### Films with (11-20) faces, with electron affinity, ionisation energy and band gap

Given below are electron affinity, ionisation energy and band gap of 7 films with (11-20) faces, as calculated with r2SCAN+D4 using VASP 6.6.1. Structures were relaxed beforehand with PBEsol, not with the method used here.

```
crystal            crystal structure    film  electron affinity (eV)  ionisation energy (eV)  band gap (eV)
BeO(11-20)                  wurtzite  10.8 Å                   0.860                    7.71          6.851
CaLi4MgSi2(11-20)                R3m   9.0 Å                   3.094                    3.46          0.369
CdO(11-20)                  wurtzite   7.3 Å                   5.119                    6.14          1.017
GaIn2SbAs2(11-20)               P3m1   8.6 Å                   3.882                    4.96          1.082
InAlSb2(11-20)                  P3m1   6.7 Å                   4.490                    5.15          0.663
LiAlO2(11-20)                   R-3m   7.0 Å                   1.996                    5.89          3.893
CdTe(11-20)                 wurtzite   9.2 Å                   3.477                    5.65          2.168
```

At 6.851 eV, the band gap of BeO(11-20) is the largest in the table. The smallest is that of CaLi4MgSi2(11-20), at 0.369 eV. A higher ionisation energy mostly goes with a larger band gap here. The trend is not followed by CdO(11-20) and CdTe(11-20). The ionisation energy of CdO(11-20) is higher (6.14 eV, against 5.65 eV for CdTe(11-20)), while the band gap of CdO(11-20), at 1.017 eV, is smaller than the 2.168 eV of CdTe(11-20). A mean band gap of 3.920 eV is found for the 3 crystals that contain oxygen, against 1.071 eV for the rest.